The table below lists the density of states near the Fermi level, surface energy and maximum atomic spin moment of 13 films with (100) faces, all calculated with PBEsol in the unnamed plane-wave code.

| crystal | crystal structure | film | DOS within 0.2 eV of the Fermi level (states/eV per atom) | surface energy (J/m²) | max. spin moment of an atom (μB) |
|---|---|---|---|---|---|
| FeCoB2(100) | I-4m2 | 4.4 Å | 0.697 | 3.6 | 1.93 |
| Fe4Ni(100) | C2/m | 5.7 Å | 1.080 | 3.2 | 2.76 |
| FeCo2Ni2(100) | C2/m | 10.6 Å | 1.163 | 2.9 | 2.63 |
| FeNi(100) | C2/m | 12.2 Å | 0.999 | 2.3 | 2.75 |
| CoCu2(100) | C2/m | 18.4 Å | 0.985 | 2.2 | 1.57 |
| Th2CoN3(100) | Immm | 3.5 Å | 0.568 | 1.6 | 0.52 |
| ThCo2Sn2(100) | P4/nmm | 6.6 Å | 1.088 | 1.5 | 0.57 |
| CaRuO3(100) | Pnma | 11.1 Å | 0.647 | 1.4 | 0.83 |
| TiCrO4(100) | Pmn2_1 | 7.3 Å | 0.148 | 1.3 | 2.04 |
| NaMnP(100) | P4/nmm | 9.3 Å | 0.526 | 1.2 | 2.49 |
| VO2(100) | P4_2/mnm | 6.8 Å | 0.428 | 0.8 | 1.13 |
| NbVO4(100) | Imm2 | 5.9 Å | 0.368 | 0.5 | 1.15 |
| CsCuBrCl2(100) | Cmcm | 14.5 Å | 0.671 | 0.1 | 0.53 |

The values of density of states near the Fermi level span the interval between TiCrO4(100), at 0.148 states/eV per atom, and FeCo2Ni2(100), at 1.163 states/eV per atom. Crystals with a higher density of states near the Fermi level tend to have a higher surface energy as well, although the relation is not strict.

A case that does not fit is that of ThCo2Sn2(100) and FeCoB2(100). The density of states near the Fermi level is 1.088 states/eV per atom for ThCo2Sn2(100) and 0.697 states/eV per atom for FeCoB2(100), and the surface energy is 1.5 J/m² and 3.6 J/m², so the crystal with the higher density of states near the Fermi level here has the lower surface energy. Grouping the table shows a difference in density of states near the Fermi level: a mean of 1.081 states/eV per atom for the 3 crystals that contain nickel, and 0.613 states/eV per atom for the rest. A similar density of states near the Fermi level does not guarantee a similar surface energy. For Fe4Ni(100) the two values are 1.080 states/eV per atom and 3.2 J/m², and for ThCo2Sn2(100) they are 1.088 states/eV per atom and 1.5 J/m².